**Calculated bulk modulus and elastic constant C44 for crystals of space group F-43m**

The table lists bulk modulus and elastic constant C44 for 8 crystals of space group F-43m, calculated with PET-MAD-S 1.6 in UPET 0.3.1.

| crystal | bulk modulus (GPa) | C44 (GPa) |
|---|---|---|
| HfTaAl4 | 134.97 | 106.49 |
| TiCu4Pt | 159.14 | 73.46 |
| Li2AlRh | 82.54 | 59.58 |
| Cu4AgSn | 113.21 | 46.62 |
| Cu4PdSn | 122.75 | 42.98 |
| LiInPtSn | 90.21 | 32.65 |
| Na2AuSn | 44.61 | 26.04 |
| LiTlGeF6 | 35.75 | 20.15 |

The elastic constant C44 and the bulk modulus largely follow each other: a higher elastic constant C44 usually comes with a higher bulk modulus. Li2AlRh departs from this. Its elastic constant C44 is higher than that of Cu4PdSn (59.58 GPa against 42.98 GPa), yet its bulk modulus is lower (82.54 GPa against 122.75 GPa).

The bulk modulus is highest for TiCu4Pt, at 159.14 GPa, and lowest for LiTlGeF6, at 35.75 GPa. Averaged over the 3 crystals that contain copper, the bulk modulus is 131.70 GPa. For the rest it is 77.62 GPa.